The electron affinity, ionisation energy and band gap of films that contain oxygen

Calculations with HSE12 in VASP 6.6.1 gave the electron affinity, ionisation energy and band gap of 7 films that contain oxygen, which are collected in the table below. Prior to these calculations, HSE06 had been used to relax the crystal structures.

<table>
<tr><th>crystal</th><th>crystal structure</th><th>film</th><th>electron affinity (eV)</th><th>ionisation energy (eV)</th><th>band gap (eV)</th></tr>
<tr><td>SnO2(101)</td><td>rutile</td><td>5.3 Å</td><td>5.888</td><td>8.76</td><td>2.9</td></tr>
<tr><td>Mn2As2O7(110)</td><td>C2/m</td><td>10.4 Å</td><td>3.549</td><td>7.46</td><td>3.9</td></tr>
<tr><td>Li3AlGa2O6(010)</td><td>Cm</td><td>13.8 Å</td><td>3.482</td><td>7.26</td><td>3.8</td></tr>
<tr><td>TaNO(110)</td><td>P2_1/c</td><td>3.5 Å</td><td>3.393</td><td>6.58</td><td>3.2</td></tr>
<tr><td>GaHO2(010)</td><td>Pnma</td><td>7.4 Å</td><td>3.157</td><td>8.05</td><td>4.9</td></tr>
<tr><td>HfO2(110)</td><td>P2_1/c</td><td>10.8 Å</td><td>1.445</td><td>7.15</td><td>5.7</td></tr>
<tr><td>SrO2(100)</td><td>Cmcm</td><td>10.3 Å</td><td>0.990</td><td>5.36</td><td>4.4</td></tr>
</table>

Of the crystals in the table, SnO2(101) had the highest ionisation energy, at 8.76 eV, and SrO2(100) the lowest, at 5.36 eV. The table showed a tendency for the electron affinity to be larger in crystals where the ionisation energy was higher. This tendency did not hold for GaHO2(010) and Li3AlGa2O6(010). Although GaHO2(010) had the higher ionisation energy (8.05 eV against 7.26 eV), its electron affinity of 3.157 eV was smaller than the 3.482 eV of Li3AlGa2O6(010).